### Calculated Debye temperature, elastic constant C33 and Young's modulus of crystals of two elements

For 9 crystals of two elements I computed Debye temperature, elastic constant C33 and Young's modulus at the PBEsol level in VASP. The table gives the values.

| crystal | elastic Debye temperature (K) | C33 (GPa) | Young's modulus (GPa) |
|---|---|---|---|
| HgTe (P3_221) | 137.2 | 56.31 | 38.7 |
| LaBr3 (P6_3/m) | 189.1 | 58.60 | 41.9 |
| ZnTe (wurtzite) | 222.8 | 99.98 | 61.5 |
| Ta2Mo (I4/mmm) | 261.5 | 344.80 | 165.5 |
| NbRe2 (CdI2 type) | 375.3 | 473.35 | 346.1 |
| In2O3 (R-3) | 413.9 | 163.74 | 156.0 |
| NbMo2 (I4/mmm) | 432.2 | 424.29 | 276.8 |
| FeSi2 (P4/mmm) | 730.3 | 484.10 | 324.3 |
| TiO (NiAs type) | 873.8 | 618.52 | 430.4 |

On the whole, a higher Debye temperature goes with a higher elastic constant C33 in this table. In2O3 and Ta2Mo are an exception. In2O3 has the higher Debye temperature (413.9 K against 261.5 K). Yet its elastic constant C33 is lower, at 163.74 GPa against 344.80 GPa.